# Calculated elastic constant C13 and density of crystals of space group P3m1

Below, the elastic constant C13 and density are listed for 6 crystals of space group P3m1. These values were obtained from calculations with PBE in the unnamed plane-wave code. The densities here are likely slightly too low, since PBE usually gives volumes slightly larger than measured.

| crystal | C13 (GPa) | density (g/cm³) |
|---|---|---|
| Y2AlGaN4 | 100 | 4.6 |
| MgCo2O3 | 88 | 4.5 |
| MgZn2O3 | 77 | 4.6 |
| CaTiTeO2 | 61 | 4.9 |
| In2PN | 48 | 5.4 |
| Zn3HgSeS3 | 37 | 5.3 |

Where the density is higher, the elastic constant C13 is mostly lower. This does not hold for Y2AlGaN4 and MgCo2O3. The density of Y2AlGaN4 is higher (4.6 g/cm³ against 4.5 g/cm³), but its elastic constant C13 is higher, at 100 GPa against 88 GPa. The density is highest for In2PN (5.4 g/cm³) and lowest for MgCo2O3 (4.5 g/cm³). The 3 crystals that contain oxygen have a mean density of 4.7 g/cm³, and the others one of 5.1 g/cm³.